The maximum atomic spin moment and ionisation energy shown here for 15 single layers were not measured but calculated, with r2SCAN as implemented in VASP. The calculations used structures that had previously been relaxed with PBE.

| crystal | max. spin moment of an atom (μB) | ionisation energy (eV) |
|---|---|---|
| CoCl2 | 2.632 | 6.97 |
| NiPSe2S | 1.347 | 5.36 |
| MnSb2Te2Se2 | 4.320 | 5.21 |
| MnCl3 | 4.460 | 6.78 |
| CrCl3 | 2.920 | 7.65 |
| FeCl3 | 3.986 | 7.96 |
| Cr3CoS4Br4 | 3.041 | 6.44 |
| CrBr3 | 3.061 | 7.04 |
| La2MnTe2Se2 | 4.450 | 6.35 |
| MnBi2Te2Se2 | 4.363 | 5.54 |
| CrSBr | 3.070 | 6.59 |
| CrCo3S4Br4 | 2.936 | 6.17 |
| CrCoS2Br2 | 2.983 | 6.34 |
| VSeS | 1.135 | 6.07 |
| NiPS3 | 1.393 | 5.76 |

Ordering the crystals by ionisation energy did not bring their maximum atomic spin moment into any evident pattern. Of the crystals in the table, MnCl3 had the largest maximum atomic spin moment, at 4.460 μB, and VSeS the smallest, at 1.135 μB.